VASP was used with mTASK to calculate the band gaps of the 6 crystals that contain tantalum tabulated below. The crystal structures had been relaxed beforehand with HSE06, not with the method used for these calculations. Please note that the mean atomic mass is fixed by the formula alone and is not one of the calculated quantities.

```json
[
  {"crystal": "ScTaPb2O6 (I4/m)", "mean atomic mass (u)": 73.63, "band gap (eV)": 3.9},
  {"crystal": "ScTaPb2O6 (P2_1/c)", "mean atomic mass (u)": 73.63, "band gap (eV)": 4.1},
  {"crystal": "ScTaPb2O6 (Fm-3m)", "mean atomic mass (u)": 73.63, "band gap (eV)": 4.2},
  {"crystal": "TaAgO3 (cubic perovskite)", "mean atomic mass (u)": 67.36, "band gap (eV)": 3.0},
  {"crystal": "KTaO3 (cubic perovskite)", "mean atomic mass (u)": 53.61, "band gap (eV)": 3.3},
  {"crystal": "NaTaO3 (cubic perovskite)", "mean atomic mass (u)": 50.39, "band gap (eV)": 3.5}
]
```

ScTaPb2O6 (Fm-3m) has the largest band gap of all entries, at 4.2 eV. At the other end is TaAgO3, with 3.0 eV. Crystals with a larger band gap generally also have a higher mean atomic mass, although the pattern is not without exceptions. The trend does not hold for NaTaO3 and TaAgO3. Although NaTaO3 has the larger band gap of the two (3.5 eV versus 3.0 eV), its mean atomic mass of 50.39 u is lower than that of TaAgO3 (67.36 u). The mean band gap is 4.1 eV for the 3 crystals that contain lead and 3.3 eV for those that do not.